### Effective electron masses of crystals of space group P4/mmm that contain oxygen

The table lists the effective electron masses of 12 crystals of space group P4/mmm that contain oxygen, calculated with LDA in GPAW 26.7.0. All structures used here had been relaxed beforehand with PBEsol. Unlike the other columns, the mean atomic mass was obtained from the formula alone.

```
crystal    mean atomic mass (u)  electron mass (mₑ)
SrCaSn2O6                    46                0.21
Ba2ZrPbO6                    67                0.21
KLaSn2O6                     51                0.21
Sr2TiPbO6                    53                0.21
Ba2ZrSnO6                    58                0.32
Sr2TaAlO6                    48                0.40
BaHfAl2O6                    47                0.52
BaCaTi2O6                    37                0.55
BaSrTi2O6                    42                0.55
KLaZr2O6                     46                0.57
Sr2HfTiO6                    50                0.60
BaTiAl2O6                    34                0.88
```

As a tendency, the effective electron mass was smaller for crystals with a higher mean atomic mass. One exception was Sr2HfTiO6: its mean atomic mass was higher than that of SrCaSn2O6 (50 u against 46 u), yet its effective electron mass was larger (0.60 mₑ against 0.21 mₑ).

The comparison of Ba2ZrSnO6 with KLaSn2O6 gave another exception. Ba2ZrSnO6 had the higher mean atomic mass, at 58 u against 51 u, and yet its effective electron mass was larger, at 0.32 mₑ against 0.21 mₑ. Of the entries, 3 contain tin. Their mean effective electron mass was 0.25 mₑ, compared with 0.50 mₑ for the others.